**Crystals of space group P4/mmm: computed mean nearest-neighbour distance and density**

This memo covers 12 crystals of space group P4/mmm. For each one the table gives mean nearest-neighbour distance and density, as calculated with SevenNet-0 in SevenNet.

| crystal | mean nearest-neighbour distance (Å) | density (g/cm³) |
|---|---|---|
| ScHF2 | 2.04 | 2.1 |
| Mg2SO | 2.42 | 2.8 |
| CaCuSe2 | 2.60 | 4.7 |
| Ba2NaLaTi4O12 | 2.13 | 5.4 |
| Y3InPN3 | 2.50 | 5.6 |
| La2NiSnO6 | 2.14 | 7.0 |
| Ni6SiGe | 2.47 | 8.5 |
| ScTaCo2 | 2.63 | 9.6 |
| TaCo6Mo | 2.55 | 11.0 |
| In2Pt8Te | 2.80 | 16.4 |
| Ga2Pt8Te | 2.76 | 16.5 |
| TlPt5Si | 2.57 | 17.1 |

In most cases a larger mean nearest-neighbour distance goes along with a higher density. CaCuSe2 goes against this: its mean nearest-neighbour distance is larger than that of Ni6SiGe (2.60 Å against 2.47 Å), yet its density is lower (4.7 g/cm³ against 8.5 g/cm³). In2Pt8Te comes out on top for mean nearest-neighbour distance with 2.80 Å, while ScHF2 sits at the bottom with 2.04 Å. Calculations like these do not tell us whether every one of these crystals can actually be made, and some exist only on paper.